## Table of electron affinity, surface energy and minimum direct gap for films with (110) faces that contain sulfur

The values in the following table are the electron affinity, surface energy and minimum direct gap of 10 films with (110) faces that contain sulfur. I obtained them from r2SCAN calculations carried out in the unnamed code.

```
crystal       crystal structure    film  electron affinity (eV)  surface energy (J/m²)  minimum direct gap (eV)
Pb2SeS(110)                P4mm  18.4 Å                    3.29                    0.2                     1.34
NaLuSeS(110)             I4_1md  11.9 Å                    2.62                    0.7                     2.53
Cd2SeS(110)              P4/mmm   5.5 Å                    4.41                    0.3                     1.97
Cu2SiS3(110)             Cmc2_1  16.3 Å                    4.06                    0.5                     1.68
LaSO(110)                  Cmce  13.4 Å                    1.63                    1.0                     2.14
SiS2(110)                 I-42d  11.7 Å                    4.21                    0.7                     2.86
AgGaS2(110)               I-42d  18.0 Å                    4.27                    0.5                     1.90
SnSeS(110)                 Imma   5.4 Å                    4.67                    0.3                     1.35
ZnS(110)            zinc blende   7.7 Å                    3.33                    0.5                     3.01
CdS(110)            zinc blende   6.2 Å                    3.95                    0.5                     2.16
```

Where one crystal has a larger minimum direct gap than another, its surface energy is usually higher too. The tendency does not hold for ZnS(110) and LaSO(110): with 3.01 eV the minimum direct gap of ZnS(110) is larger than the 2.14 eV of LaSO(110), while the surface energy of ZnS(110), 0.5 J/m², is lower than that of LaSO(110), 1.0 J/m². Likewise, Cd2SeS(110) runs against the tendency when set beside Cu2SiS3(110): its minimum direct gap is larger (1.97 eV against 1.68 eV), while its surface energy is lower (0.3 J/m² against 0.5 J/m²). Averaged over the 4 crystals that contain selenium, the minimum direct gap comes to 1.80 eV, against 2.29 eV for the rest. Compare LaSO(110) and CdS(110): similar minimum direct gap, 2.14 eV and 2.16 eV, but distinctly different surface energy, 1.0 J/m² and 0.5 J/m².